### Results for crystals of four elements: minimum direct gap and mean nearest-neighbour distance

This table holds calculated minimum direct gap and mean nearest-neighbour distance for 8 crystals of four elements. The calculations used SG4 and were run in VASP. Whether every crystal here can be made is not shown by these calculations. Some are known only on paper.

```
crystal     structure  minimum direct gap (eV)  mean nearest-neighbour distance (Å)
Al2CuAgTe4        I-4                     1.10                                 2.60
MgZnCd2Se4       Amm2                     1.01                                 2.52
MgCdSeS          Pmm2                     1.61                                 2.50
ZnCdSeS          Pmm2                     0.95                                 2.42
MgCu2GeSe4        I-4                     0.19                                 2.41
Ga3CuP2Se2      P-4m2                     0.50                                 2.36
InCu2BSe4         I-4                     0.61                                 2.22
Ba2Al3GaO8         P3                     4.02                                 1.91
```

Ba2Al3GaO8 and MgCu2GeSe4 mark the two ends of the minimum direct gap range. The value is 4.02 eV for Ba2Al3GaO8 and 0.19 eV for MgCu2GeSe4. We find no clear trend of the mean nearest-neighbour distance with the minimum direct gap in this set. Averaged over the 4 crystals that contain copper, the minimum direct gap is 0.60 eV. Over the remaining crystals it is 1.90 eV.